Crystals of space group Immm: Fermi velocities

This brief covers 9 crystals of space group Immm. Their Fermi velocities were calculated with PBE, run in GPAW 26.7.0. The mean atomic mass column follows directly from each formula and was not calculated.

| crystal | mean Fermi velocity (×10⁵ m/s) | mean atomic mass (u) |
|---|---|---|
| TiSi2 | 6.1 | 34.68 |
| VNi2 | 3.3 | 56.11 |
| NiCu2 | 4.5 | 61.93 |
| Mn2Pt | 2.9 | 101.65 |
| ZrHfGe2 | 5.0 | 103.74 |
| Ni2Pt | 2.7 | 104.16 |
| ZrWGe2 | 5.8 | 105.08 |
| Pd2Pt | 2.7 | 135.97 |
| AgAuBi2 | 7.5 | 180.70 |

The mean Fermi velocity is 2.8 ×10⁵ m/s over the 3 crystals that contain platinum and 5.4 ×10⁵ m/s over the remainder. The data show no evident relation between the Fermi velocity and the mean atomic mass.